For 6 crystals of space group R3m that contain sulfur, the band gaps given here were obtained from WC calculations carried out with FLEUR MaX-R8.1. The crystal structures used here had been relaxed beforehand with PBEsol. The column of mean atomic masses is taken from the formulas and does not come from the calculations.

```
crystal,band gap (eV),mean atomic mass (u)
CdZnS2,1.234,60.48
ZnPbTeS,0.000,108.06
CdPbTeS,0.175,119.82
HgPbTeS,0.000,141.86
AlAgS2,1.660,49.74
InCdSbS,0.000,95.26
```

The mean atomic mass and the band gap tend to move in opposite directions: where the mean atomic mass is higher, the band gap is mostly smaller. The tendency does not hold for every pair. CdPbTeS has the higher mean atomic mass (119.82 u against 95.26 u for InCdSbS), yet its band gap of 0.175 eV is larger than that of InCdSbS, at 0.000 eV.

Calculations with WC usually give band gaps that are smaller than measured.